# Table of density, mean nearest-neighbour distance and band gap for crystals that contain rubidium

This table covers 11 crystals that contain rubidium. For each one it gives the density, mean nearest-neighbour distance and band gap. We calculated these with PBE, using CP2K.

| crystal | structure | density (g/cm³) | mean nearest-neighbour distance (Å) | band gap (eV) |
|---|---|---|---|---|
| RbOs2O6 | Fd-3m | 7.1 | 2.06 | 0.0 |
| RbO | Immm | 3.6 | 2.20 | 1.7 |
| Rb2Zr2O5 | P4/mmm | 4.6 | 2.26 | 1.9 |
| RbWP2F | P4/mmm | 5.7 | 2.52 | 0.0 |
| Rb2TiCl6 | Fm-3m | 2.7 | 2.64 | 2.1 |
| Rb2ZrCl6 | Fm-3m | 2.8 | 2.75 | 3.6 |
| Rb2PtGe2 | P-3m1 | 3.8 | 2.80 | 0.0 |
| Cs2RbLaCl6 | Fm-3m | 2.8 | 3.10 | 4.8 |
| Rb2CaSnBr6 | P4/mmm | 3.4 | 3.13 | 1.3 |
| Rb2InAuI6 | P4/mmm | 4.8 | 3.19 | 0.0 |
| RbKLa2Te4 | C2/m | 4.6 | 3.36 | 1.5 |

In the table, the mean nearest-neighbour distance ranges from 2.06 Å for RbOs2O6 to 3.36 Å for RbKLa2Te4. So RbKLa2Te4 has the largest mean nearest-neighbour distance and RbOs2O6 the smallest mean nearest-neighbour distance. Looking at the mean nearest-neighbour distance and the density together, we find no clear relation between them. PBE usually gives band gaps that are smaller than measured values.